# Calculated minimum direct gap and electron affinity of films with (110) faces that contain germanium

For 11 films with (110) faces that contain germanium, the minimum direct gap and electron affinity have been calculated with r2SCAN, using VASP 6.6.1. The results are collected in the table below.

| crystal | crystal structure | film | minimum direct gap (eV) | electron affinity (eV) |
|---|---|---|---|---|
| GeO2(110) | rutile | 12.5 Å | 2.246 | 6.0 |
| SiGeO4(110) | I4_1md | 4.3 Å | 3.879 | 5.2 |
| MgGeP2(110) | I-42d | 6.1 Å | 0.781 | 4.7 |
| CdGeAs2(110) | I-42d | 8.6 Å | 1.022 | 4.4 |
| CdGeP2(110) | I-42d | 4.0 Å | 1.435 | 4.4 |
| Ge2N2O(110) | Cmc2_1 | 19.7 Å | 2.749 | 4.2 |
| ZnCu2GeSe2S2(110) | Pmn2_1 | 10.0 Å | 1.276 | 3.8 |
| Si3Ge(110) | Cmcm | 12.7 Å, H-capped | 1.208 | 3.7 |
| GeSnSe2(110) | Cmc2_1 | 12.5 Å | 1.297 | 3.6 |
| Ge(110) | Ia-3 | 4.9 Å, H-capped | 1.781 | 3.3 |
| SiGe(110) | Imm2 | 3.4 Å, H-capped | 2.735 | 3.0 |

A comparison of minimum direct gap and electron affinity across the table reveals no clear trend. A distinction can be drawn between the 3 crystals that contain oxygen, with a mean minimum direct gap of 2.958 eV, and the rest, with 1.442 eV. Of the crystals in the table, SiGeO4(110) has the largest minimum direct gap, at 3.879 eV, and MgGeP2(110) the smallest, at 0.781 eV.